Crystals of space group Pmn2_1: volume per atom and lattice parameter b

Below you'll find volume per atom and lattice parameter b for 10 crystals of space group Pmn2_1. These are calculated values. I used LAMMPS with Stillinger-Weber.

| crystal | volume per atom (Å³) | b (Å) |
|---|---|---|
| ZnCdTe2 | 31.032 | 7.684 |
| Zn2TeSe | 25.598 | 7.260 |
| HgCdTe2 | 33.840 | 7.922 |
| ZnCdSe2 | 25.108 | 7.147 |
| Hg2TeS | 29.017 | 7.592 |
| Cd2TeS | 29.089 | 8.756 |
| ZnHgS2 | 22.357 | 6.848 |
| Hg2SeS | 26.568 | 7.320 |
| ZnCd2TeSeS | 26.876 | 8.485 |
| CdZnS2 | 22.202 | 6.807 |

Of all these crystals, HgCdTe2 has the largest volume per atom and CdZnS2 the smallest. The values are 33.840 Å³ and 22.202 Å³. If you sort by volume per atom, the lattice parameter b mostly rises along with it. A larger volume per atom tends to mean a larger lattice parameter b. ZnCdTe2 and ZnCd2TeSeS go against this. ZnCdTe2 has the larger volume per atom of the two (31.032 Å³ against 26.876 Å³), but its lattice parameter b is smaller: 7.684 Å against 8.485 Å. The mean volume per atom is 29.242 Å³ for the 6 crystals that contain tellurium. For all others it is 24.059 Å³.